### Band gap and ionisation energy of films with (11-20) faces

Here 12 films with (11-20) faces appear with their band gap and ionisation energy, each computed with PBE+D3 using GPAW. The calculations start from structures already relaxed with PBEsol.

```
crystal	crystal structure	film	band gap (eV)	ionisation energy (eV)
SnGeSiC(11-20)	P3m1	7.4 Å	0.306	4.50
GaAlSb2(11-20)	R3m	8.7 Å	0.652	4.70
AlInSbAs(11-20)	R3m	6.5 Å	0.247	4.79
MgGeN2(11-20)	P3m1	9.6 Å	0.876	4.80
Hg2AsI(11-20)	R3m	9.0 Å	1.395	5.12
GaInSbAs(11-20)	P3m1	4.3 Å	1.424	5.18
Mg2AsCl(11-20)	R3m	4.4 Å	1.811	5.44
AlGa2P3(11-20)	P3m1	3.9 Å	2.030	5.63
AlP(11-20)	wurtzite	9.7 Å	1.903	5.69
CdZnS2(11-20)	P3m1	5.9 Å	2.290	6.15
ZnS(11-20)	wurtzite	5.7 Å	2.892	6.25
Cd2H2BrClO2(11-20)	P3m1	9.2 Å	2.698	6.73
```

Crystals with a higher ionisation energy mostly have a larger band gap as well. AlInSbAs(11-20) breaks the pattern relative to SnGeSiC(11-20). Its ionisation energy is higher (4.79 eV against 4.50 eV), and still its band gap is smaller (0.247 eV against 0.306 eV). We split the table: the 3 crystals that contain antimony average 0.774 eV in band gap, the others 1.800 eV.